## Density of states near the Fermi level, mean nearest-neighbour distance, degree of spin polarisation near the Fermi level and net spin moment per atom of crystals of space group P3m1

The following table holds calculated density of states near the Fermi level, mean nearest-neighbour distance, degree of spin polarisation near the Fermi level and net spin moment per atom for 8 crystals of space group P3m1. We run all calculations with PBEsol in VASP 6.6.1.

```
crystal	DOS within 0.2 eV of the Fermi level (states/eV per atom)	mean nearest-neighbour distance (Å)	degree of spin polarisation (%)	net moment per atom (μB)
VSi4C5	0.26	1.889	12	0.051
ZnCrSe2	0.39	2.448	100	1.000
Mn3Co2PtSb3	0.44	2.474	82	1.115
MnCrTeS	0.55	2.497	63	0.231
Co2RhRu	1.06	2.474	7	0.737
Co2NiAg	1.08	2.467	69	0.957
CoNiPt2	1.17	2.507	66	0.798
InCoAgPd3	1.19	2.645	70	0.332
```

As a rule, where the density of states near the Fermi level is higher, the mean nearest-neighbour distance is larger too. Compare Co2NiAg with MnCrTeS: Co2NiAg has the higher density of states near the Fermi level, 1.08 states/eV per atom against 0.55 states/eV per atom, while its mean nearest-neighbour distance of 2.467 Å is smaller than the 2.497 Å of MnCrTeS. InCoAgPd3 shows the largest mean nearest-neighbour distance in the table, at 2.645 Å, while VSi4C5 has the smallest, at 1.889 Å.